## Density and volume per atom of crystals that contain nitrogen

Calculated with optB88-vdW in VASP: density and volume per atom of 15 crystals that contain nitrogen. Mean atomic masses come from the formulas, not from the calculations.

| crystal | density (g/cm³) | volume per atom (Å³) | mean atomic mass (u) |
|---|---|---|---|
| Ta3W3N4 (P4mm) | 16.155 | 11.8 | 115.0 |
| WN (P6_3/mmc) | 15.900 | 10.3 | 98.9 |
| TaWN2 (P4/mmm) | 15.383 | 10.6 | 98.2 |
| TaN (WC type) | 14.771 | 11.0 | 97.5 |
| WMoN2 (P6_3/mmc) | 12.523 | 10.2 | 77.0 |
| ZrHf3N4 (P-6m2) | 12.023 | 11.8 | 85.3 |
| TaNbN2 (P-6m2) | 11.434 | 11.0 | 75.5 |
| HfMoN2 (P312) | 11.409 | 11.0 | 75.6 |
| LuYN2 (P-3m1) | 8.637 | 14.0 | 73.0 |
| ZrNb3N4 (P-6m2) | 7.997 | 11.1 | 53.2 |
| VMoN2 (P312) | 7.698 | 9.4 | 43.7 |
| InAlN2 (Cm) | 5.392 | 13.1 | 42.5 |
| AlGaPN (Pmm2) | 3.805 | 15.5 | 35.4 |
| B2AsN (P-6m2) | 3.347 | 13.7 | 27.6 |
| BN (P6_3/mmc) | 2.287 | 9.0 | 12.4 |

In this table, density and volume per atom show no clear relation. In g/cm³, density is 1.6605 times the mean atomic mass in u over the volume per atom in Å³. Of all entries, AlGaPN shows the largest volume per atom (15.5 Å³) and BN the smallest (9.0 Å³).